We calculated the elastic constant C12, formation energy, minimum optical phonon frequency and elastic constant C44 of 8 crystals that contain copper with PBEsol, using VASP, and collected the results in the table below.

```
crystal    structure  C12 (GPa)  formation energy (eV/atom)  min. optical phonon at Γ (cm⁻¹)  C44 (GPa)
NbCu3Te4       I-42m         58                      -0.013                            40.71       7.91
TiCu2Au       P4/mmm        161                      -0.106                           122.78      75.28
TaCu3Te4       P-43m         20                      -0.219                            64.47      23.47
Cu3Pd3Sn2      P-6m2        122                      -0.294                            61.56      50.96
Ni2CuSi      Heusler        216                      -0.408                           196.97     112.20
Ga2CuAuS4        I-4         72                      -0.492                            27.05      28.65
TiCdCu2S4      I-42m         78                      -0.718                            56.14      20.16
Sc2InCuO4      P-6m2         71                      -2.489                            44.09      25.87
```

On the whole, the elastic constant C44 goes up with the elastic constant C12: where the elastic constant C12 is higher, the elastic constant C44 is mostly higher too. For TiCdCu2S4 against Sc2InCuO4 it works the other way: the higher elastic constant C12 belongs to TiCdCu2S4 (78 GPa against 71 GPa), but the elastic constant C44 of TiCdCu2S4 is lower (20.16 GPa against 25.87 GPa).